## Computed maximum zone-centre phonon frequency without LO shift and shear modulus across a set of crystals of three elements

Listed here are 7 crystals of three elements together with their maximum zone-centre phonon frequency without LO shift and shear modulus, which were obtained from AM05 calculations in VASP.

```
crystal,"max. phonon at Γ, no LO shift (cm⁻¹)",shear modulus (GPa)
KAg2Sb (Heusler),182,10
In3Sb2P (Imm2),297,24
SrMgO2 (P4/mmm),476,73
SrPbO3 (cubic perovskite),640,64
HfGeO4 (I-4m2),734,61
HfPN3 (Amm2),1101,68
ScH2F (P4/mmm),1436,21
```

Across the table, the maximum zone-centre phonon frequency without LO shift ranges from 182 cm⁻¹ for KAg2Sb to 1436 cm⁻¹ for ScH2F. Comparing the shear modulus with the maximum zone-centre phonon frequency without LO shift across the table reveals no systematic trend.